Calculations with HSE06 in VASP 6.6.1 provide the band gaps of 14 crystals of space group Amm2, which are set out in the table below. The calculations start from crystal structures that had already been relaxed with PBE. The column of mean atomic masses stands apart from the rest, as these values follow from the formula rather than from the calculations.

```
crystal	band gap (eV)	mean atomic mass (u)
KYTi2O6	3.79	32.0
NaLaTi2O6	3.60	35.4
Li2NbBiO6	1.76	41.2
SnPN3	2.66	38.3
TiZnBi2O6	4.04	62.7
NbInPb2O6	3.95	71.8
Sc3BN4	1.57	25.2
K4Ag2SbAs	1.73	71.1
TiGeO3	3.17	33.7
SrTi2PbO6	3.84	48.7
K4Ag2BiSb	1.50	87.9
Cs2LiSbBr6	0.93	87.4
La3ScO6	5.19	55.8
KLaHf2O6	5.09	63.1
```

Of all the crystals listed, La3ScO6 shows the largest band gap (5.19 eV), while the smallest band gap belongs to Cs2LiSbBr6 (0.93 eV). For the crystals considered here, knowing the mean atomic mass says little about the band gap, as no consistent relation between them can be seen. Although the mean atomic mass of NbInPb2O6 (71.8 u) is almost identical to that of K4Ag2SbAs (71.1 u), the two differ markedly in band gap, with 3.95 eV against 1.73 eV. The 9 crystals that contain oxygen have a mean band gap of 3.83 eV, while the remaining ones have a mean of 1.68 eV.